**Computed minimum direct gaps for a set of crystals that contain silicon**

The table below lists the minimum direct gaps of 9 crystals that contain silicon, calculated with B3PW91 in PySCF. These calculations start from structures that had already been relaxed with r2SCAN. Unlike the other columns, the mean atomic mass requires no calculation, as it is fixed by the formula.

```
crystal   structure  minimum direct gap (eV)  mean atomic mass (u)
Si7Ge            Pm                     1.55                    34
Si2GeSn        Pmm2                     1.40                    62
Si2GeSn       P-4m2                     1.37                    62
Ru4Si3Ge         R3                     1.21                    70
SiSn       wurtzite                     1.20                    73
Si3Ge2Sn       Imm2                     1.17                    58
Si5GeSn2       Cmm2                     1.13                    56
Si5GeSn2         Pm                     1.06                    56
SiGeSn2       P-4m2                     1.00                    85
```

The minimum direct gap ranges from 1.00 eV for SiGeSn2 to 1.55 eV for Si7Ge. The mean atomic mass does not appear to follow the minimum direct gap in any consistent way here.